The transverse speed of sound, longitudinal speed of sound, lattice parameter a and Poisson's ratio of crystals of space group P2_13 that contain sulfur

For 12 crystals of space group P2_13 that contain sulfur, the table shows the transverse speed of sound, longitudinal speed of sound, lattice parameter a and Poisson's ratio. These were obtained from PET-OMAD-S calculations in UPET.

```json
[
  {"crystal": "CoAsS", "transverse speed of sound (km/s)": 3.958, "longitudinal speed of sound (km/s)": 6.56, "a (Å)": 5.50, "Poisson's ratio": 0.214},
  {"crystal": "TiSO", "transverse speed of sound (km/s)": 3.671, "longitudinal speed of sound (km/s)": 7.39, "a (Å)": 5.37, "Poisson's ratio": 0.336},
  {"crystal": "CoSbS", "transverse speed of sound (km/s)": 3.422, "longitudinal speed of sound (km/s)": 5.73, "a (Å)": 5.76, "Poisson's ratio": 0.222},
  {"crystal": "NiAsS", "transverse speed of sound (km/s)": 3.230, "longitudinal speed of sound (km/s)": 5.76, "a (Å)": 5.62, "Poisson's ratio": 0.270},
  {"crystal": "ZrSO", "transverse speed of sound (km/s)": 3.196, "longitudinal speed of sound (km/s)": 6.37, "a (Å)": 5.67, "Poisson's ratio": 0.332},
  {"crystal": "NiSbS", "transverse speed of sound (km/s)": 2.884, "longitudinal speed of sound (km/s)": 5.14, "a (Å)": 5.86, "Poisson's ratio": 0.271},
  {"crystal": "IrSbS", "transverse speed of sound (km/s)": 2.876, "longitudinal speed of sound (km/s)": 5.02, "a (Å)": 6.02, "Poisson's ratio": 0.256},
  {"crystal": "HfSO", "transverse speed of sound (km/s)": 2.610, "longitudinal speed of sound (km/s)": 5.10, "a (Å)": 5.63, "Poisson's ratio": 0.322},
  {"crystal": "PdAsS", "transverse speed of sound (km/s)": 2.480, "longitudinal speed of sound (km/s)": 4.94, "a (Å)": 5.93, "Poisson's ratio": 0.331},
  {"crystal": "PdSbS", "transverse speed of sound (km/s)": 2.247, "longitudinal speed of sound (km/s)": 4.47, "a (Å)": 6.16, "Poisson's ratio": 0.331},
  {"crystal": "SnSO", "transverse speed of sound (km/s)": 2.131, "longitudinal speed of sound (km/s)": 4.89, "a (Å)": 5.72, "Poisson's ratio": 0.383},
  {"crystal": "PdSeS", "transverse speed of sound (km/s)": 1.689, "longitudinal speed of sound (km/s)": 4.25, "a (Å)": 6.01, "Poisson's ratio": 0.406}
]
```

- Crystals with a larger lattice parameter a mostly have a lower longitudinal speed of sound. There are exceptions.
- CoSbS does not fit the pattern when set beside HfSO. Its lattice parameter a is larger (5.76 Å against 5.63 Å). Its longitudinal speed of sound is higher (5.73 km/s against 5.10 km/s).
- The 3 crystals that contain palladium have a mean lattice parameter a of 6.03 Å. For the others, the mean is 5.68 Å.
- Consider TiSO 5.37 Å, ZrSO 5.67 Å, HfSO 5.63 Å. Only one element changes, going down its group. The lattice parameter a shows no steady trend.
- The lattice parameter a is largest for PdSbS, with 6.16 Å. It is smallest for TiSO, with 5.37 Å.